The table lists the electron affinity and band gap of 11 films that contain arsenic. All values were calculated with r2SCAN in the unnamed plane-wave code.

```
crystal	crystal structure	film	electron affinity (eV)	band gap (eV)
KNa2AsO4(100)	I-42m	11.5 Å	2.6	3.963
Ga3As2P(100)	Imm2	3.9 Å	3.6	1.991
AlGaInAs3(10-10)	P6_3mc	3.5 Å	3.4	1.903
Al2GaAs2P(11-20)	P3m1	7.9 Å	4.1	1.505
In5Sb2AsP2(11-20)	R3m	8.7 Å	3.9	1.181
InAs(110)	zinc blende	13.1 Å	4.2	0.879
Al2In3As5(11-20)	R3m	6.3 Å	4.6	0.748
Cs4CdAsP(11-20)	R3m	9.3 Å	1.8	0.629
Ga5As2P3(11-20)	R3m	5.9 Å	4.9	0.618
Ga4SbAsP2(11-20)	R3m	6.1 Å	4.8	0.475
CdGeAsP(11-20)	R3m	10.2 Å	4.8	0.231
```

The largest value of the band gap is 3.963 eV, for KNa2AsO4(100). The smallest is 0.231 eV, for CdGeAsP(11-20). The electron affinity and the band gap tend to move in opposite directions. A larger electron affinity mostly goes with a smaller band gap. One exception is Al2GaAs2P(11-20). It has a larger electron affinity than Cs4CdAsP(11-20) (4.1 eV against 1.8 eV), but a larger band gap (1.505 eV against 0.629 eV).